Calculations with PBE in VASP were made for 10 crystals of space group P4/mmm that contain iron, and the maximum atomic spin moment and volume per atom obtained from them are listed below.

\begin{tabular}{lrr}
\hline
crystal & max. spin moment of an atom (μB) & volume per atom (Å³) \\
\hline
Y2MnFeO6 & 3.01 & 10.91 \\
SrFeNO2 & 2.07 & 11.48 \\
Ce2AlFeO6 & 1.81 & 10.93 \\
Fe3Ni2 & 2.63 & 11.39 \\
TiAl4Fe15 & 2.36 & 12.20 \\
MnFeCo6 & 2.55 & 11.11 \\
Fe5Pt & 2.83 & 12.52 \\
La2VFeO6 & 2.83 & 11.86 \\
LiMg6FeO8 & 3.10 & 9.45 \\
Fe5Co4Ni & 2.80 & 11.51 \\
\hline
\end{tabular}

Of all the crystals listed, LiMg6FeO8 had the largest maximum atomic spin moment and Ce2AlFeO6 the smallest. Between the volume per atom and the maximum atomic spin moment, no clear relation could be made out for these crystals. As a rule, PBE yields slightly too large volumes and hence slightly too low densities.